Table of mean nearest-neighbour distance and density for crystals of three elements

For 13 crystals of three elements, the table gives the mean nearest-neighbour distance and density as calculated with PET-MAD-S 1.6 in UPET. Only the formula is needed for the mean atomic mass, so it does not depend on the calculations.

```
crystal,structure,mean nearest-neighbour distance (Å),density (g/cm³),mean atomic mass (u)
B7P3N4,R3m,1.66,3.2,16
Si3Ge2C,Cm,2.10,3.9,40
Al2CdS4,spinel,2.44,3.6,42
K4ZnAs2,R-3m,2.90,2.4,53
ScAlAs2,P3m1,2.50,3.6,55
MoSn3S8,R-3m,2.50,4.2,59
AlCuAg,R3m,2.60,7.5,66
NbAsP,Cm,2.53,6.4,66
AlGa6Sb7,R3m,2.66,5.3,93
Cd2TeS,R3m,2.62,5.3,96
Ge2Bi2Se5,Cm,2.65,6.3,106
AuPbO2,P6_3/mmc,2.10,10.0,109
Ag2PdSn,Pmn2_1,2.85,10.3,110
```

Of all the crystals listed, Ag2PdSn has the highest density (10.3 g/cm³) and K4ZnAs2 the lowest (2.4 g/cm³). In most cases, a crystal with a higher density also has a higher mean atomic mass.

Against this tendency, AlCuAg has a higher density than Cd2TeS (7.5 g/cm³ against 5.3 g/cm³) and still a lower mean atomic mass (66 u against 96 u). Although the atoms of Cd2TeS are heavier, Cd2TeS is less dense than AlCuAg because they take up more room, 30.0 Å³ per atom against 14.7 Å³. Density is mean atomic mass divided by volume per atom, so the extra volume outweighs the extra mass.